Below are 8 crystals of space group P2/m that contain silicon with their minimum optical phonon frequency, lattice parameter a, maximum zone-centre phonon frequency without LO shift and shear modulus. Each value was calculated in UPET with PET-OMat-S.

| crystal | min. optical phonon at Γ (cm⁻¹) | a (Å) | max. phonon at Γ, no LO shift (cm⁻¹) | shear modulus (GPa) |
|---|---|---|---|---|
| CoPtRu2Si8 | 49.4 | 6.94 | 368.99 | 38 |
| Ti2CoRuSi8 | -109.2 | 6.36 | 417.38 | 63 |
| Lu2Fe3Ru3Si4 | -43.3 | 5.12 | 462.82 | 87 |
| Zr4Si3Ge | -109.0 | 5.02 | 354.99 | 30 |
| Hf4Si3Ge | -77.6 | 4.95 | 354.17 | 40 |
| TiTaPt2Si4 | 70.3 | 4.90 | 392.32 | 72 |
| TiNi2WSi4 | 85.3 | 4.51 | 422.74 | 74 |
| Ti4Si3Ge | 81.4 | 4.38 | 373.21 | 54 |

The table shows a trend. Where the shear modulus is higher, the maximum zone-centre phonon frequency without LO shift is mostly higher. Compare Hf4Si3Ge and CoPtRu2Si8. Hf4Si3Ge has the higher shear modulus, 40 GPa against 38 GPa. But its maximum zone-centre phonon frequency without LO shift is lower, 354.17 cm⁻¹ against 368.99 cm⁻¹. Of the crystals listed, 3 contain germanium. On average their shear modulus is 41 GPa. The other crystals average 67 GPa.

In the phonon table, imaginary frequencies have a minus sign. Any structure with such a frequency is not stable in this form.